### Calculated Young's modulus and lattice parameter a of crystals with the cubic perovskite structure

Here we look at 6 crystals with the cubic perovskite structure. Their Young's modulus and lattice parameter a were calculated with optB88-vdW, using VASP, and are collected in the table.

| crystal | Young's modulus (GPa) | a (Å) |
|---|---|---|
| PbZrO3 | 209.75 | 4.17 |
| HfPbO3 | 233.95 | 4.13 |
| SnPbO3 | 217.54 | 4.10 |
| PbTiO3 | 249.75 | 3.95 |
| SrTiO3 | 283.82 | 3.93 |
| YAlO3 | 356.66 | 3.70 |

In this set, no crystal has a Young's modulus above that of YAlO3 (356.66 GPa), and none has one below that of PbZrO3 (209.75 GPa). If we order the crystals by Young's modulus, the lattice parameter a mostly falls along the list. Not every pair follows this. Although HfPbO3 has a higher Young's modulus than SnPbO3 (233.95 GPa against 217.54 GPa), its lattice parameter a is larger (4.13 Å against 4.10 Å).